Arsenic vacancies: calculated defect formation energy, maximum gap near the Fermi level and maximum shift of a host atom

I calculated defect formation energy, maximum gap near the Fermi level and maximum shift of a host atom for 14 arsenic vacancies with PBEsol, using VASP. The results are collected in the table below.

| crystal | crystal structure | defect | defect formation energy (eV) | max. gap near the Fermi level (eV) | max. shift of a host atom (Å) |
|---|---|---|---|---|---|
| Ga2AsP | R3m | As vacancy, cell of 27 atoms | 3.053 | 0.96 | 0.488 |
| CsAsSe2 | P2_1/c | As vacancy (site 1 of 2), cell of 31 atoms | 1.165 | 0.73 | 2.233 |
| Al4GaAs5 | I-4 | As vacancy (next to 3 Al and 1 Ga), cell of 29 atoms | 3.787 | 0.72 | 0.439 |
| AlGaInAs3 | Imm2 | As vacancy (next to 2 Al and 2 Ga), cell of 29 atoms | 3.585 | 0.69 | 0.587 |
| NaSrAs | P-62m | As vacancy (next to 6 Na and 3 Sr), cell of 26 atoms | 3.327 | 0.56 | 0.267 |
| AlBAs2 | I2_12_12_1 | As vacancy (site 3 of 3), cell of 31 atoms | 2.899 | 0.49 | 0.580 |
| AlGa2InAs4 | Pm | As vacancy (next to 2 Al, 1 Ga and 1 In), cell of 31 atoms | 2.754 | 0.41 | 1.012 |
| In4AsP3 | I-42m | As vacancy, cell of 31 atoms | 2.530 | 0.40 | 0.257 |
| TiCoAs | half-Heusler | As vacancy, cell of 23 atoms | 5.696 | 0.39 | 0.046 |
| B2SbAs | R3m | As vacancy, cell of 27 atoms | 5.637 | 0.33 | 0.284 |
| AlIn6As5P2 | Cm | As vacancy (site 4 of 5), cell of 27 atoms | 2.323 | 0.31 | 0.730 |
| Al5In2As7 | I-4m2 | As vacancy (site 2 of 4), cell of 27 atoms | 2.776 | 0.27 | 1.133 |
| Al3Tl3SbAs2P3 | P31m | As vacancy, cell of 35 atoms | 2.776 | 0.27 | 0.979 |
| Ga3AsP2 | P-4m2 | As vacancy, cell of 23 atoms | 2.916 | 0.24 | 0.813 |

The largest value of maximum gap near the Fermi level in this set, 0.96 eV, is that of the As vacancy in Ga2AsP. The smallest, 0.24 eV, is that of the As vacancy in Ga3AsP2. Within this set, the maximum shift of a host atom does not follow the maximum gap near the Fermi level in any recognizable manner.

The defects are neutral, and their energies are for atoms exchanged with the pure elements.